Crystals that contain bismuth and their calculated mean nearest-neighbour distances

This table gives the mean nearest-neighbour distances of 12 crystals that contain bismuth as calculated with PBEsol in Quantum ESPRESSO. The mean atomic mass is given for reference and is obtained from the formula alone.

\begin{tabular}{lrrr}
\hline
crystal & structure & mean atomic mass (u) & mean nearest-neighbour distance (Å) \\
\hline
Sc4BiSb3 & Pm-3m & 94.3 & 2.9190 \\
CdPtRhBi & F-43m & 154.8 & 2.8667 \\
TaSiBi & P4/nmm & 139.3 & 2.7297 \\
Pt2Bi3P & P2\_1 & 174.7 & 2.5707 \\
Tl2HgBiF6 & Fm-3m & 93.2 & 2.4742 \\
ScBiTeO2 & I4mm & 82.7 & 2.3930 \\
AgBiO2 & P4mm & 87.2 & 2.2755 \\
BiSbO4 & P-4m2 & 65.8 & 2.1848 \\
B2BiAs & P-4m2 & 76.4 & 2.1695 \\
Bi2O3 & Pccn & 93.2 & 2.1376 \\
TaPb2BiO6 & R-3 & 90.0 & 2.1370 \\
WBi2O6 & Aea2 & 77.5 & 1.9971 \\
\hline
\end{tabular}

In most pairs of crystals, the one with the larger mean nearest-neighbour distance also has the higher mean atomic mass. The mean nearest-neighbour distance of ScBiTeO2 is larger than that of Bi2O3, 2.3930 Å compared with 2.1376 Å, and still its mean atomic mass is lower: 82.7 u for ScBiTeO2, 93.2 u for Bi2O3. No crystal here exceeds Sc4BiSb3 in mean nearest-neighbour distance, which reaches 2.9190 Å, and none falls below WBi2O6, which comes to 1.9971 Å.